**Computed density and volume per atom for crystals of three elements**

The table lists density and volume per atom for 9 crystals of three elements, calculated with SevenNet-0 in SevenNet 0.13.0. Mean atomic mass is not a calculated result. It follows from the formula.

| crystal | mean atomic mass (u) | density (g/cm³) | volume per atom (Å³) |
|---|---|---|---|
| Si3CO8 (P-4) | 19 | 2.426 | 12.79 |
| WMo2N (P6_3/mmc) | 97 | 12.207 | 13.25 |
| TaNbO5 (Pmm2) | 51 | 5.823 | 14.41 |
| In2Cd3O6 (R3m) | 60 | 6.416 | 15.60 |
| Sc2InNi2 (P4/mbm) | 64 | 6.225 | 17.19 |
| Hf5CuSn3 (P6_3/mcm) | 146 | 11.733 | 20.63 |
| Ga6AsP5 (P-4m2) | 54 | 4.219 | 21.26 |
| Na2MnCl4 (Pbam) | 35 | 2.480 | 23.22 |
| Cs6I4O (R-3c) | 120 | 3.788 | 52.64 |

- Of all entries, WMo2N shows the highest density (12.207 g/cm³) and Si3CO8 the lowest (2.426 g/cm³).
- As a rule, the density is higher in crystals whose mean atomic mass is higher.
- The tendency does not hold for Cs6I4O and In2Cd3O6. Despite a higher mean atomic mass (120 u against 60 u), Cs6I4O has a lower density, 3.788 g/cm³ against 6.416 g/cm³.
- Why Cs6I4O is less dense than In2Cd3O6 even with heavier atoms: each atom of Cs6I4O has 52.64 Å³, each atom of In2Cd3O6 only 15.60 Å³. As density is mean atomic mass over volume per atom, that accounts for it.